### Table of mean nearest-neighbour distances for crystals that contain lutetium

Here you find calculated mean nearest-neighbour distances for 12 crystals that contain lutetium. The method is SevenNet-l3i5, and the program is SevenNet. The column with mean atomic mass is not a result of the calculations. It follows directly from the formula.

```
crystal              mean nearest-neighbour distance (Å)  mean atomic mass (u)
LuScTi2O7 (C2)                                      1.90                  38.9
LuGaO3 (R3)                                         2.03                  58.5
LuAsO3 (R-3c)                                       1.98                  59.6
LuFe2Si2 (I4/mmm)                                   2.41                  68.6
La3LuO6 (P3m1)                                      2.36                  68.8
LuTaO4 (C2/c)                                       1.97                  70.0
LaLuO3 (P3m1)                                       2.29                  72.4
LuSiO (R-3m)                                        2.28                  73.0
Lu2O3 (C2/m)                                        2.14                  79.6
LuGa5Co (P4/mmm)                                    2.61                  83.2
LuNi2 (cubic Laves)                                 2.64                  97.5
CsRbLu2Se4 (C2/m)                                   3.01                 110.5
```

LuScTi2O7 has the smallest mean nearest-neighbour distance of all entries. CsRbLu2Se4 has the largest mean nearest-neighbour distance. Crystals with a higher mean atomic mass tend to have a larger mean nearest-neighbour distance as well. Take Lu2O3 and LuFe2Si2. The mean atomic mass of Lu2O3 is higher (79.6 u vs. 68.6 u), but its mean nearest-neighbour distance is smaller (2.14 Å vs. 2.41 Å). This goes against the trend.